**Crystals that contain gallium: minimum optical phonon frequency and band gap**

Each row is one of 15 crystals that contain gallium. The columns give the minimum optical phonon frequency and band gap. These are calculated values, obtained with vdW-DF-C09 in SIESTA.

```
crystal     structure  min. optical phonon at Γ (cm⁻¹)  band gap (eV)
GaN          wurtzite                              141          1.786
AlGa2P3          Imm2                               97          1.574
AlGaSe5           I-4                               84          1.552
Sc2GaN3         P-3m1                              127          0.766
Ga2Cu2SeS3         C2                               61          0.752
Ga3AlAs4        P-43m                               67          0.660
GaInCu2O4       P-3m1                               37          0.388
AlGa2Sb3         Imm2                               52          0.342
LaGaAu       P6_3/mmc                               36          0.000
SrGaSn       P6_3/mmc                               41          0.000
GaSbTe2Se         R3m                               45          0.000
Ga2InSbAs2       P3m1                               28          0.000
GaHgSe2          R-3m                               89          0.000
GaInAs2         P-4m2                               60          0.000
AlGa2SbAs2       P3m1                               48          0.000
```

Sorting by minimum optical phonon frequency roughly sorts by band gap too. Crystals with a higher minimum optical phonon frequency mostly have a larger band gap. Compare GaHgSe2 and GaInCu2O4. GaHgSe2 has the higher minimum optical phonon frequency, 89 cm⁻¹ against 37 cm⁻¹. But its band gap is smaller, 0.000 eV against 0.388 eV. GaN has the highest minimum optical phonon frequency in the table, 141 cm⁻¹. Ga2InSbAs2 has the lowest minimum optical phonon frequency, 28 cm⁻¹. Of the crystals listed, 4 contain antimony. On average their minimum optical phonon frequency is 43 cm⁻¹. The other crystals average 76 cm⁻¹. The minimum optical phonon frequency is almost equal for Ga2Cu2SeS3 and GaInAs2, at 61 cm⁻¹ and 60 cm⁻¹. The band gap is not: 0.752 eV for Ga2Cu2SeS3, 0.000 eV for GaInAs2. These calculations do not show whether all of these crystals can be made. Some exist only on paper.